**Calculated degrees of spin polarisation near the Fermi level of crystals of space group Fmm2**

The table below lists the degrees of spin polarisation near the Fermi level of 10 crystals of space group Fmm2, calculated at the r2SCAN level with VASP 6.6.1. The crystal structures used in these calculations had previously been relaxed at the PBEsol level. The mean atomic mass given in the table follows from the composition alone and does not depend on the calculations.

```
crystal      degree of spin polarisation (%)  mean atomic mass (u)
Na2OsBr3Cl3                            100.0                    65
Rb2OsBr3Cl3                             99.9                    79
MnFeCo2Ni                               37.3                    57
Tl2OsBr3Cl3                            100.0                   105
TiVMn2B2                                 0.2                    38
CoNi2PtB2                               10.6                    66
MnCoNi2B2                               27.1                    42
Cs2OsBr3Cl3                             99.9                    89
Co3PdB2                                 64.9                    51
K2OsBr3Cl3                              99.9                    68
```

A higher degree of spin polarisation near the Fermi level is mostly found in crystals whose mean atomic mass is also higher. Not all pairs follow the trend. For CoNi2PtB2, the mean atomic mass is higher than for Co3PdB2 (66 u against 51 u), while the degree of spin polarisation near the Fermi level of CoNi2PtB2 (10.6 %) is lower than that of Co3PdB2 (64.9 %). Averaged over the 5 crystals that contain chlorine, the degree of spin polarisation near the Fermi level is 99.9 %, compared with 28.0 % for the others.